Below are density and volume per atom for 20 crystals of space group P-4m2. The values come from PBE calculations run in VASP. Unlike the other columns, the mean atomic mass needs no calculation. The formula fixes it.

| crystal | density (g/cm³) | mean atomic mass (u) | volume per atom (Å³) |
|---|---|---|---|
| SiC3 | 3.30 | 16.03 | 8.07 |
| CaZr3N2 | 6.31 | 56.96 | 15.00 |
| Mg2O | 2.19 | 21.54 | 16.36 |
| Be2S3 | 2.27 | 22.84 | 16.68 |
| Pt3Ge2 | 14.26 | 146.10 | 17.01 |
| Y2Si3O | 4.30 | 46.34 | 17.91 |
| Na3AlO3 | 1.90 | 20.56 | 18.02 |
| LaLu2N3 | 8.08 | 88.48 | 18.19 |
| Ta2GeO | 10.12 | 112.63 | 18.49 |
| Ga2P | 4.69 | 56.81 | 20.10 |
| AlAs2 | 4.66 | 58.94 | 21.00 |
| Ge3Te2O | 6.20 | 81.51 | 21.85 |
| Sn2SeS3 | 5.09 | 68.76 | 22.42 |
| AlGa3Sb2 | 5.35 | 79.95 | 24.82 |
| Zn3BeTe4 | 5.36 | 89.44 | 27.71 |
| CdHg3Se4 | 6.98 | 128.76 | 30.62 |
| AgBr2 | 4.45 | 89.23 | 33.33 |
| MgCd5Te6 | 5.21 | 112.66 | 35.94 |
| YHgTe2 | 5.31 | 136.17 | 42.57 |
| K2Ca3Cl | 1.44 | 38.98 | 45.02 |

14.26 g/cm³ for Pt3Ge2 is the highest density listed. The lowest is 1.44 g/cm³, for K2Ca3Cl. Crystals with a higher mean atomic mass mostly have a higher density as well.

The tendency does not always hold. For AgBr2, the mean atomic mass is higher than for CaZr3N2 (89.23 u against 56.96 u), and still its density is lower (4.45 g/cm³ against 6.31 g/cm³). AgBr2 is less dense than CaZr3N2 even though its atoms are heavier. They take up more room: 33.33 Å³ per atom against 15.00 Å³. Density is mean atomic mass over volume per atom, so this accounts for the difference. The same break shows for YHgTe2 against LaLu2N3. With the higher mean atomic mass, 136.17 u against 88.48 u, YHgTe2 still has a density that is lower, 5.31 g/cm³ against 8.08 g/cm³. Volume per atom decides it. For YHgTe2 it is 42.57 Å³, for LaLu2N3 only 18.19 Å³. Because density is mean atomic mass over volume per atom, YHgTe2 ends up less dense than LaLu2N3 in spite of its heavier atoms. Split the table into the 3 crystals that contain germanium and the rest. The mean density is 10.19 g/cm³ in the first group and 4.52 g/cm³ in the second.